Calculated density and lattice parameter a are given here for 12 crystals of space group Ama2 that contain oxygen. The method is MACE-MPA-0, and the program is MACE 0.3.16. No calculation enters the mean atomic mass. It is fixed by the composition.

| crystal | mean atomic mass (u) | density (g/cm³) | a (Å) |
|---|---|---|---|
| Lu2ScTaO7 | 62.53 | 8.3 | 7.3080 |
| GaCd2AgO4 | 58.30 | 6.2 | 7.0376 |
| Fe2PbO4 | 54.70 | 5.4 | 8.9149 |
| La2YNbO7 | 51.97 | 5.9 | 7.7741 |
| KLi2AuO2 | 46.99 | 5.0 | 5.7215 |
| MgSnO2 | 43.75 | 4.6 | 7.1504 |
| CdCu2SiO4 | 41.45 | 5.5 | 5.8387 |
| MgZnO2 | 30.42 | 3.9 | 6.5727 |
| MgCuO2 | 29.96 | 4.0 | 6.4829 |
| CaMgO2 | 24.10 | 2.6 | 7.1282 |
| SiO2 | 20.03 | 2.1 | 8.4244 |
| CaCO3 | 20.02 | 2.6 | 8.5519 |

No clear link between the lattice parameter a and the density appears in these data. At 8.9149 Å, Fe2PbO4 has the largest lattice parameter a in the table. At the other end stands KLi2AuO2, with 5.7215 Å.